## Carbon vacancies: calculated density of states near the Fermi level and outward shift of the neighbours

Here we look at 9 carbon vacancies. Their density of states near the Fermi level and outward shift of the neighbours, given in the table, come from calculations with PBEsol carried out in VASP.

| crystal | crystal structure | defect | DOS within 0.4 eV of the Fermi level (states/eV per atom) | mean outward shift of neighbours (Å) |
|---|---|---|---|---|
| Si9SnC2 | Cm | C vacancy (next to 4 Si), cell of 35 atoms | 0.164 | −0.19 |
| TaWMo2C4 | P3m1 | C vacancy (next to 6 Mo), cell of 31 atoms | 0.368 | 0.02 |
| TaNbC2 | P-6m2 | C vacancy (next to 2 Nb and 3 Ta), cell of 31 atoms | 0.396 | 0.00 |
| TaSiC2 | P3m1 | C vacancy (next to 3 Si and 1 Ta), cell of 35 atoms | 0.413 | −0.16 |
| Nb2CN | Imm2 | C vacancy, cell of 31 atoms | 0.475 | 0.03 |
| Ti2GeC | P6_3/mmc | C vacancy, cell of 31 atoms | 0.482 | 0.06 |
| NbMoC2 | Pmm2 | C vacancy (next to 4 Mo and 2 Nb), cell of 31 atoms | 0.533 | 0.04 |
| Ti8C5 | R-3m | C vacancy (site 1 of 3), cell of 25 atoms | 0.617 | 0.06 |
| Zr2TaC | P6_3/mmc | C vacancy, cell of 31 atoms | 0.831 | 0.05 |

There is a general tendency for the outward shift of the neighbours to be larger in crystals whose density of states near the Fermi level is higher, even if not every pair follows it. The C vacancy in TaSiC2 and the C vacancy in TaWMo2C4 go against this tendency. The C vacancy in TaSiC2 has the higher density of states near the Fermi level (0.413 states/eV per atom against 0.368 states/eV per atom), yet its outward shift of the neighbours is smaller: −0.16 Å against 0.02 Å. The density of states near the Fermi level is highest for the C vacancy in Zr2TaC, at 0.831 states/eV per atom, and lowest for the C vacancy in Si9SnC2, at 0.164 states/eV per atom.